### Computed volume per atom, minimum direct gap and effective electron mass of crystals that contain magnesium

Below are 16 crystals that contain magnesium. For each, the volume per atom, minimum direct gap and effective electron mass were calculated with PBE+D3(BJ), using SIESTA 5.4.2.

```
crystal     structure  volume per atom (Å³)  minimum direct gap (eV)  electron mass (mₑ)
Rb2Mg2BiSb       P4mm                  34.0                    0.877                 0.1
K2Mg2BiSb        P4mm                  31.7                    0.975                 0.1
Mg4CdSe5          R3m                  27.0                    1.818                 0.2
Mg3Ag2Se4       P-43m                  25.6                    0.955                 0.1
MgCdCl4          C2/m                  23.5                    4.070                 0.4
MgZn3TeS3        P3m1                  22.7                    0.454                 0.2
MgZn3Se2S2       P3m1                  22.2                    1.901                 0.2
MgCdS10          C2/m                  21.9                    0.735                 0.7
MgZnO2          P-4m2                  12.1                    2.026                 0.3
MgZn3O4         P-43m                  12.0                    1.442                 0.2
MgZn2SnO4        C2/m                  11.8                    1.617                 0.7
MgF2             Pbcn                  11.1                    6.968                 0.5
CaMg3H8          Immm                  11.1                    3.372                 0.7
Mg3GeO4          Cmmm                  10.6                    2.257                 0.6
Mg2ZnO3         P-3m1                   9.6                    3.233                 0.3
Mg7ZnO8          P2/m                   9.5                    3.770                 0.3
```

Crystals with a larger effective electron mass tend to have a smaller volume per atom. The rule is not strict. MgCdS10 is an exception. Its effective electron mass is larger than that of Mg2ZnO3 (0.7 mₑ against 0.3 mₑ). Yet its volume per atom, 21.9 Å³, is larger than that of Mg2ZnO3, 9.6 Å³. On average, the volume per atom is 10.9 Å³ for the 6 crystals that contain oxygen, and 23.1 Å³ for the rest. At the top of the range lies Rb2Mg2BiSb, with a volume per atom of 34.0 Å³. At the bottom lies Mg7ZnO8, with 9.5 Å³.